Each of the 6 crystals of space group P4mm that contain tin below appears with its lattice parameter a, formation energy and shear modulus, computed with SevenNet-l3i5 in SevenNet.

```
crystal     a (Å)  formation energy (eV/atom)  shear modulus (GPa)
Mn3Co3Sn2    3.85                      0.0667                   69
InAg9SnSb    4.28                     −0.0043                   11
Mn3GaCo3Sn   3.80                     −0.0056                   74
Ti2Ga2GeSn   4.12                     −0.3956                   29
ZnCuSn2O4    3.86                     −1.0829                   22
Ti2SnPb3O9   3.87                     −2.0057                   20
```

Among these crystals, the highest shear modulus belongs to Mn3GaCo3Sn, at 74 GPa, and the lowest to InAg9SnSb, at 11 GPa. There is a tendency for the lattice parameter a to be smaller where the shear modulus is higher. One case against the tendency: Ti2Ga2GeSn, with a higher shear modulus than ZnCuSn2O4 (29 GPa against 22 GPa), has a lattice parameter a of 4.12 Å, which is larger than the 3.86 Å of ZnCuSn2O4.